I used the unnamed code with PBEsol to calculate the electron affinity, minimum direct gap and mean nearest-neighbour distance of 6 films that contain caesium. The table collects the results.

| crystal | crystal structure | film | electron affinity (eV) | minimum direct gap (eV) | mean nearest-neighbour distance (Å) |
|---|---|---|---|---|---|
| Cs2NbCuSe4(100) | Fddd | 5.7 Å | 3.66 | 0.236 | 2.66 |
| Cs2NF(100) | Imm2 | 7.4 Å | 3.43 | 0.704 | 2.55 |
| CsAg3S2(100) | C2/m | 7.3 Å | 3.18 | 0.965 | 2.58 |
| Cs5RbCl6(10-10) | P-3m1 | 8.4 Å | 1.87 | 3.568 | 3.19 |
| Cs3RbI2Br2(10-10) | R-3m | 7.4 Å | 1.75 | 2.957 | 3.47 |
| Cs3Rb3IBr2Cl3(100) | Cmm2 | 8.7 Å | 1.37 | 3.690 | 3.42 |

In this table the largest mean nearest-neighbour distance belongs to Cs3RbI2Br2(10-10), with 3.47 Å, and the smallest mean nearest-neighbour distance to Cs2NF(100), with 2.55 Å. Crystals with a larger mean nearest-neighbour distance mostly have a smaller electron affinity. I note Cs2NbCuSe4(100) and Cs2NF(100) as one departure from the rule. The mean nearest-neighbour distance of Cs2NbCuSe4(100) (2.66 Å) is larger than that of Cs2NF(100) (2.55 Å), and still its electron affinity, 3.66 eV, is larger than 3.43 eV.